Using the unnamed code with PBEsol, I calculated the formation energy and mean nearest-neighbour distance of 8 crystals that contain lanthanum, and these are the values. Only the mean atomic mass is not a calculated quantity here, since it follows from the formula.

```
crystal       structure  formation energy (eV/atom)  mean atomic mass (u)  mean nearest-neighbour distance (Å)
LaYAl2O6          I-42m                      -3.382                 37.78                                 1.99
LaLuY2O6          I-42m                      -3.231                 58.77                                 2.22
LaAl2PbO6           R32                      -2.663                 49.61                                 2.00
La2InFeO6           R-3                      -2.449                 54.45                                 2.09
LaMg2TaO6        P4/mmm                      -1.992                 46.45                                 2.21
LaYSc8Ga2N12       C2/m                      -1.504                 37.29                                 2.21
LaPd3Pt2         P6/mmm                      -0.605                141.39                                 2.75
LaAlGe           P4/nmm                      -0.538                 79.51                                 2.84
```

At the top of the range in mean nearest-neighbour distance is LaAlGe with 2.84 Å, at the bottom LaYAl2O6 with 1.99 Å. Most crystals with a higher formation energy also have a larger mean nearest-neighbour distance. An exception to this tendency: La2InFeO6 has a formation energy of -2.449 eV/atom, above the -3.231 eV/atom of LaLuY2O6, but its mean nearest-neighbour distance (2.09 Å) is smaller than that of LaLuY2O6 (2.22 Å).